## Table of density of states near the Fermi level and change in volume per atom: point defects in crystals that contain tantalum

Calculations with PBE+D3(BJ) in GPAW give the density of states near the Fermi level and change in volume per atom of the 10 point defects in crystals that contain tantalum collected in the table.

```
crystal     crystal structure                                              defect  DOS within 0.4 eV of the Fermi level (states/eV per atom)  change in volume (%)
TaSeS                    P3m1                                              25% As                                                      0.734                -1.249
Ta2Se                  P4/nmm                           S-doped, cell of 24 atoms                                                      0.528                -1.065
TaSe2               CdI2 type  12.5% P, −2.25% biaxial strain in the (0001) plane                                                      0.442                -1.903
TaWSe2S2                 P3m1                                              25% As                                                      0.394                -1.537
ZrTaSe4                  C2/c                                              25% Al                                                      0.370                -0.305
TaWS4                   P-6m2                          As-doped, cell of 24 atoms                                                      0.365                 0.404
TaWSeS3                  P3m1                                              25% Nb                                                      0.351                -0.074
Ta2Mo2SeS7               P3m1                           P-doped, cell of 36 atoms                                                      0.350                 0.019
TaW3S8                  P-6m2                                            12.5% Sb                                                      0.298                 2.491
TaMoSeS3                 P3m1                          In-doped, cell of 24 atoms                                                      0.243                 2.204
```

The highest density of states near the Fermi level in the table belongs to TaSeS with 25% As, at 0.734 states/eV per atom, and the lowest to In-doped TaMoSeS3, at 0.243 states/eV per atom. Crystals with a higher density of states near the Fermi level mostly have a smaller change in volume per atom. Not every pair fits, however. For TaSeS with 25% As and TaSe2 with 12.5% P the density of states near the Fermi level is 0.734 states/eV per atom and 0.442 states/eV per atom, and the change in volume per atom is -1.249 % and -1.903 %, so the higher density of states near the Fermi level here goes with the larger change in volume per atom.